This table holds maximum zone-centre phonon frequency without LO shift, mean nearest-neighbour distance and formation energy for 19 crystals that contain hafnium. The calculations used SevenNet-0 as implemented in SevenNet.

| crystal | structure | max. phonon at Γ, no LO shift (cm⁻¹) | mean nearest-neighbour distance (Å) | formation energy (eV/atom) |
|---|---|---|---|---|
| Hf3Pd2Si3 | Cmcm | 438.4 | 2.526 | -0.88 |
| HfSn3S8 | P-4m2 | 362.6 | 2.484 | -0.50 |
| Li6Hf2S7 | C2/c | 364.0 | 2.479 | -1.45 |
| Zr3HfN4 | P4/mmm | 446.8 | 2.274 | -1.73 |
| Sr2HfPbO6 | Fm-3m | 787.9 | 2.250 | -2.52 |
| BaSrHfNbO6 | Pmmm | 674.9 | 2.238 | -3.07 |
| KLaHf2O6 | P4/mmm | 749.9 | 2.221 | -3.33 |
| ZrHf2Nb2N5 | Immm | 521.7 | 2.209 | -1.46 |
| HfTiN2 | P-6m2 | 643.0 | 2.193 | -1.72 |
| HfNb5N6 | C2/m | 605.0 | 2.188 | -1.16 |
| NaLaHf2O6 | Amm2 | 761.4 | 2.154 | -3.29 |
| Sr2HfRuO6 | I4/m | 757.3 | 2.144 | -2.60 |
| ZrHfSn2O6 | P4mm | 719.5 | 2.095 | -2.48 |
| ZrHf3O8 | P1 | 703.9 | 2.089 | -3.54 |
| HfTi2PbO6 | P4/mmm | 761.4 | 2.088 | -2.42 |
| ZrHf2NbO8 | P-42m | 633.0 | 2.048 | -3.16 |
| HfGeO4 | P-42_1m | 788.6 | 1.949 | -2.55 |
| HfIn2GeO7 | Cm | 909.1 | 1.903 | -2.13 |
| HfGeO4 | P2_1 | 1016.8 | 1.779 | -2.53 |

Of all crystals here, HfGeO4 (P2_1) has the highest maximum zone-centre phonon frequency without LO shift (1016.8 cm⁻¹) and HfSn3S8 the lowest maximum zone-centre phonon frequency without LO shift (362.6 cm⁻¹). Crystals with a higher maximum zone-centre phonon frequency without LO shift mostly have a smaller mean nearest-neighbour distance. Sr2HfPbO6 is an exception. Its maximum zone-centre phonon frequency without LO shift is higher than that of ZrHf2NbO8 (787.9 cm⁻¹ against 633.0 cm⁻¹), but its mean nearest-neighbour distance is larger (2.250 Å against 2.048 Å). For the 12 crystals that contain oxygen, the maximum zone-centre phonon frequency without LO shift averages 772.0 cm⁻¹. The remaining crystals average 483.1 cm⁻¹.